Worked example: elastic constant C11 and shear modulus of crystals that contain oxygen

We start from a table of 8 crystals that contain oxygen. For each one it gives the elastic constant C11 and shear modulus, as calculated with optPBE-vdW in VASP 6.6.1.

| crystal | structure | C11 (GPa) | shear modulus (GPa) |
|---|---|---|---|
| BeO | rock salt | 287.2 | 134.66 |
| SrO | rock salt | 172.6 | 57.32 |
| CaO | rock salt | 213.9 | 76.40 |
| SrAgO2 | P4/mmm | 242.6 | 47.55 |
| BaO | rock salt | 124.3 | 36.71 |
| BaSiO3 | cubic perovskite | 254.1 | 123.06 |
| MgO | rock salt | 285.4 | 124.53 |
| CdO | rock salt | 187.7 | 46.10 |

- In this set, no crystal has a shear modulus above that of BeO (134.66 GPa), and none has one below that of BaO (36.71 GPa).
- As a rule, the elastic constant C11 and the shear modulus rise together here, although the rule need not hold for every pair.
- Check SrAgO2 and SrO for yourself. SrAgO2 has the higher elastic constant C11 (242.6 GPa, against 172.6 GPa for SrO), yet its shear modulus (47.55 GPa) is lower than that of SrO (57.32 GPa).
- The shear modulus decreases steadily down the group: BeO 134.66 GPa, MgO 124.53 GPa, CaO 76.40 GPa, SrO 57.32 GPa, BaO 36.71 GPa.